**Results for films that contain oxygen: band gap, ionisation energy and electron affinity**

All values below come from PBEsol calculations in CP2K and give the band gap, ionisation energy and electron affinity of 13 films that contain oxygen. These calculations use structures relaxed earlier with HSE06.

```
crystal,crystal structure,film,band gap (eV),ionisation energy (eV),electron affinity (eV)
Sr3SiO(100),Pnma,7.1 Å,0.3,1.834,1.5
Ba2Cu2O3(100),C2/m,12.9 Å,1.7,3.399,1.7
Ba2Sn3O8(110),C2/m,5.7 Å,1.9,4.824,2.9
SrZnO2(010),Pnma,6.6 Å,1.8,5.039,3.3
LaNbO4(110),C2/c,14.6 Å,4.0,5.260,1.2
LaTaO4(110),Cmc2_1,7.6 Å,3.8,5.696,1.9
MgGeO3(10-11),R-3,16.4 Å,2.6,5.889,3.3
Sc6TeO12(10-11),R-3,11.8 Å,3.0,6.212,3.2
TeO2(100),P2_12_12_1,10.7 Å,2.7,6.550,3.8
Ca2Ge3O8(110),C2/m,15.4 Å,3.0,6.862,3.8
NbGaO4(001),P2/c,4.9 Å,2.7,7.104,4.5
HfO2(100),P2_1/c,10.0 Å,3.7,7.489,3.7
Mg2V2O7(110),C2/m,15.1 Å,2.8,7.551,4.7
```

The largest electron affinity belongs to Mg2V2O7(110) (4.7 eV), the smallest to LaNbO4(110) (1.2 eV). Across the table, electron affinities and ionisation energies mostly rise together. Exceptions exist, among them Ba2Cu2O3(100) and LaNbO4(110). The electron affinity of Ba2Cu2O3(100) is larger (1.7 eV versus 1.2 eV), while its ionisation energy is lower (3.399 eV versus 5.260 eV). Compare also SrZnO2(010) with LaTaO4(110): the larger electron affinity belongs to SrZnO2(010) at 3.3 eV, against 1.9 eV for LaTaO4(110), yet SrZnO2(010) has the lower ionisation energy, 5.039 eV against 5.696 eV.